We calculated the minimum direct gap and effective electron mass for 14 crystals of three elements with rev-vdW-DF2 in VASP. The results are given in the table. We took the crystal structures as previously relaxed with PBEsol. Only the mean atomic mass was independent of the calculations, being fixed by the formula of each crystal.

```
crystal      structure  minimum direct gap (eV)  electron mass (mₑ)  mean atomic mass (u)
TiNiSi    half-Heusler                    1.242               0.858                    45
Ge5SnN8             Pm                    1.496               0.215                    42
HfGe5N8             Pm                    1.629               0.258                    47
KBiO2             R-3m                    1.735               0.347                    70
KAsO2             R-3m                    1.794               0.376                    37
NbVO5               Cm                    1.938               1.312                    32
ScInN2            Pmmn                    1.959               0.870                    47
Cs6I4O            R-3c                    1.977               0.335                   120
BaHgF4            R-3m                    2.416               0.565                    69
AlInO3             R3c                    2.512               0.293                    38
Si3Ge3N8           P-6                    3.102               0.362                    30
Si3Ge3N8            Pm                    3.195               0.370                    30
Si3GeO8           Immm                    3.902               0.435                    24
BaCdF4            R-3m                    4.299               0.526                    54
```

Comparing the columns for minimum direct gap and effective electron mass revealed no clear tendency in either direction. The 5 crystals that contain germanium had a mean effective electron mass of 0.328 mₑ, against 0.609 mₑ for the rest. With a minimum direct gap of 1.938 eV, NbVO5 was close to ScInN2 at 1.959 eV. Their effective electron masses, however, were clearly apart, at 1.312 mₑ and 0.870 mₑ.